Calculated formation energy, density and volume per atom for crystals that contain tellurium

The table lists formation energy, density and volume per atom for 9 crystals that contain tellurium, all calculated with LDA in SIESTA 5.4.2.

| crystal | formation energy (eV/atom) | density (g/cm³) | volume per atom (Å³) |
|---|---|---|---|
| Pt2TeS (R3m) | -0.284 | 11.9 | 19.3 |
| GeBi4Te7 (P-3m1) | -0.206 | 7.9 | 31.5 |
| Bi4Te3S3 (R3m) | -0.385 | 7.6 | 28.7 |
| ScAuTeS (R3m) | -0.737 | 6.7 | 24.8 |
| ZrTiSn2Te8 (P2/m) | -0.432 | 6.7 | 28.9 |
| ScGeSbTe4 (R3m) | -0.500 | 6.2 | 28.6 |
| Mg2Hg2Te3S (Pmm2) | -0.572 | 5.9 | 30.4 |
| MgZn5Te5S (P3m1) | -0.406 | 5.4 | 26.3 |
| KLiTe (P4/nmm) | -1.171 | 3.5 | 27.6 |

Looking down the density column, the values run from 3.5 g/cm³ for KLiTe to 11.9 g/cm³ for Pt2TeS. Set side by side, formation energy and density mostly move in the same direction, a higher formation energy going with a higher density. Compared with ScAuTeS, MgZn5Te5S has a higher formation energy, -0.406 eV/atom against -0.737 eV/atom, and nevertheless a lower density, 5.4 g/cm³ against 6.7 g/cm³.

LDA usually gives volumes slightly smaller than measured, and so densities slightly too high.